**Density, formation energy and volume per atom in crystals that contain oxygen**

The table lists the density, formation energy and volume per atom of 14 crystals that contain oxygen, all calculated with MACE-MPA-0+D3(BJ) in MACE 0.3.16.

| crystal | structure | density (g/cm³) | formation energy (eV/atom) | volume per atom (Å³) |
|---|---|---|---|---|
| LiHO | Cmcm | 1.74 | -1.67 | 7.62 |
| MgSnO3 | Cmcm | 5.81 | -2.21 | 10.92 |
| MgScGaO4 | Imma | 4.26 | -2.91 | 11.30 |
| ZrHfO4 | P-4m2 | 8.17 | -3.66 | 11.31 |
| TaAlO4 | I-4m2 | 6.48 | -3.07 | 11.61 |
| ZnCdGeO4 | Pmma | 6.22 | -1.55 | 11.99 |
| Lu3NbO7 | Cmcm | 8.83 | -3.55 | 12.48 |
| Lu2Si2O7 | C2/m | 6.25 | -3.52 | 12.52 |
| Na2ZnGeO4 | C222_1 | 3.78 | -1.90 | 13.61 |
| ScTaPb2O6 | Fm-3m | 8.98 | -2.57 | 13.62 |
| Ba6Na2TaBiO12 | R-3 | 6.39 | -2.62 | 17.14 |
| Na2C2SN2O | Pm | 1.71 | -0.72 | 17.76 |
| HfGeO4 | Ima2 | 3.24 | -2.54 | 26.93 |
| Cs2Zn3N2O | P6/mmm | 3.70 | -0.02 | 28.35 |

Crystals with a higher density mostly have a lower formation energy. The tendency fails for ZnCdGeO4 against HfGeO4: the density of ZnCdGeO4 is higher (6.22 g/cm³ versus 3.24 g/cm³), and still its formation energy is higher (-1.55 eV/atom versus -2.54 eV/atom).

The density ranges from 1.71 g/cm³ for Na2C2SN2O to 8.98 g/cm³ for ScTaPb2O6. With a density of 6.22 g/cm³ for ZnCdGeO4 and 6.25 g/cm³ for Lu2Si2O7, the two are close. Their formation energy is not: -1.55 eV/atom and -3.52 eV/atom. Splitting the table, we find a mean density of 7.28 g/cm³ among the 3 crystals that contain tantalum and 4.88 g/cm³ among the remaining ones.